Mean nearest-neighbour distance, density and density of states near the Fermi level for crystals of space group P4/mmm

The table below gives the mean nearest-neighbour distance, density and density of states near the Fermi level of 9 crystals of space group P4/mmm, which I calculated with revTPSS in VASP. Note on the table: the mean atomic mass is taken from the formula and is not a calculated quantity.

| crystal | mean nearest-neighbour distance (Å) | density (g/cm³) | mean atomic mass (u) | DOS within 0.2 eV of the Fermi level (states/eV per atom) |
|---|---|---|---|---|
| BaAl2SnO6 | 2.0130 | 6.275 | 40.60 | 0.191 |
| SrAl2PbO6 | 2.0409 | 6.825 | 44.48 | 0.564 |
| TaCrN2 | 2.1273 | 10.971 | 65.24 | 0.448 |
| TiMoN2 | 2.1394 | 7.258 | 42.96 | 0.594 |
| TaWN2 | 2.1851 | 15.621 | 98.20 | 0.527 |
| TiNbC2 | 2.1940 | 6.419 | 41.20 | 0.315 |
| AlGaNi2 | 2.4781 | 7.584 | 53.52 | 0.424 |
| TiRu5W4 | 2.6715 | 14.848 | 128.86 | 0.839 |
| CaCdSn2 | 3.2501 | 6.518 | 97.48 | 0.387 |

The density of states near the Fermi level ranges from 0.191 states/eV per atom for BaAl2SnO6 to 0.839 states/eV per atom for TiRu5W4. Crystals with a higher density of states near the Fermi level mostly have a higher density as well. SrAl2PbO6 goes against this. Its density of states near the Fermi level is higher than that of TaCrN2 (0.564 states/eV per atom against 0.448 states/eV per atom), yet its density is lower (6.825 g/cm³ against 10.971 g/cm³). Among the 3 entries that contain titanium, the density of states near the Fermi level averages 0.583 states/eV per atom. The remaining crystals average 0.423 states/eV per atom.